For 6 crystals of four elements, the table gives the volume per atom, maximum zone-centre phonon frequency without LO shift and minimum optical phonon frequency. These are calculated values, obtained with PBEsol in Quantum ESPRESSO.

| crystal | volume per atom (Å³) | max. phonon at Γ, no LO shift (cm⁻¹) | min. optical phonon at Γ (cm⁻¹) |
|---|---|---|---|
| SrLi4Se2I2 (P4/mmm) | 27.4 | 412.3 | 23 |
| In2BSb2P (I-4m2) | 25.5 | 485.4 | 30 |
| MgCdTeS (P3m1) | 28.5 | 342.9 | 38 |
| KAlC2O6 (R-3) | 11.4 | 1441.0 | 124 |
| CaNbNO2 (P4mm) | 13.4 | 833.7 | 125 |
| SiGeN2O (Cm) | 12.8 | 977.8 | 209 |

Here the maximum zone-centre phonon frequency without LO shift and the volume per atom put the crystals in opposite orders, from the first crystal to the last. The mean volume per atom is 12.5 Å³ for the 3 crystals that contain oxygen and 27.1 Å³ for all the others. The volume per atom ranges from 11.4 Å³ for KAlC2O6 up to 28.5 Å³ for MgCdTeS.